The following table covers 12 point defects in crystals that contain selenium. It shows their calculated distance to the site's neighbours and change in volume per atom, obtained with MACE-MPA-0+D3(BJ) in MACE 0.3.16.

| crystal | crystal structure | defect | mean distance to neighbours (Å) | change in volume (%) |
|---|---|---|---|---|
| Ga3InTeSe3 | P3m1 | I-doped, cell of 32 atoms | 2.740 | −0.2 |
| Sn3Se2S4 | P-3m1 | 25% I | 3.037 | 1.2 |
| SnSeS | P-3m1 | Bi-doped, −0.8% biaxial strain in the (0001) plane, cell of 24 atoms | 3.009 | 0.8 |
| GaIn3Te2Se2 | P3m1 | Hg-doped, cell of 32 atoms | 2.839 | −0.4 |
| GaInSe2 | R3m | 12.5% Sb | 2.776 | 0.6 |
| HfSe2 | CdI2 type | As-doped, cell of 27 atoms | 2.621 | −0.6 |
| MoSeS | R3m | 14.3% Cl | 2.516 | 0.7 |
| GaIn3Se2S2 | P3m1 | Al-doped, −3% biaxial strain in the (0001) plane, cell of 32 atoms | 2.493 | 0.0 |
| Ga2SeS | P-6m2 | 25% P | 2.329 | 0.2 |
| Mo2Se3S | P-3m1 | Sn-doped, cell of 36 atoms | 2.593 | 1.5 |
| In2SeS | P-6m2 | 25% Cd | 2.601 | 0.9 |
| WMoSe4 | P-3m1 | 16.7% Sb | 2.689 | 1.2 |

- The change in volume per atom is largest for Sn-doped Mo2Se3S (1.5 %) and smallest for As-doped HfSe2 (−0.6 %).
- The change in volume per atom and the distance to the site's neighbours show no clear relation in this table.
- The 3 crystals that contain molybdenum have a mean change in volume per atom of 1.1 %. For the rest, the mean is 0.3 %.